Using VASP 6.6.1 at the r2SCAN level, we calculated the volume per atom and formation energy of 11 crystals of space group Cm. The results are tabulated below. Note on the mean atomic mass: it follows from the composition and is not an output of the calculations.

| crystal | volume per atom (Å³) | mean atomic mass (u) | formation energy (eV/atom) |
|---|---|---|---|
| Al3In2Sb2P3 | 25.9 | 64.7 | -0.391 |
| Y3Sc2GaN6 | 12.9 | 42.5 | -1.697 |
| Ga3BSbAs3 | 21.8 | 70.8 | -0.134 |
| In6AsN5 | 17.4 | 69.5 | -0.042 |
| LaYSc3BiO9 | 13.3 | 47.7 | -3.311 |
| TiNb2Mo5 | 16.2 | 89.2 | -0.100 |
| In6Sb5As | 34.1 | 114.4 | -0.257 |
| Zr2Hf4P5C | 17.1 | 88.6 | -1.338 |
| TaNb2Al7Ni2 | 15.0 | 56.1 | -0.308 |
| In5Ag4Au2Sn | 21.4 | 126.5 | -0.023 |
| MgZnSi2GeO8 | 10.6 | 26.7 | -2.472 |

At 34.1 Å³, the volume per atom of In6Sb5As is the largest in the set. At the other end, MgZnSi2GeO8 has a volume per atom of 10.6 Å³. The volume per atom and the mean atomic mass broadly move together: crystals with a larger volume per atom mostly show a higher mean atomic mass. For Al3In2Sb2P3 and TiNb2Mo5 the pattern is reversed: Al3In2Sb2P3 has the larger volume per atom (25.9 Å³ vs 16.2 Å³) but the lower mean atomic mass (64.7 u vs 89.2 u).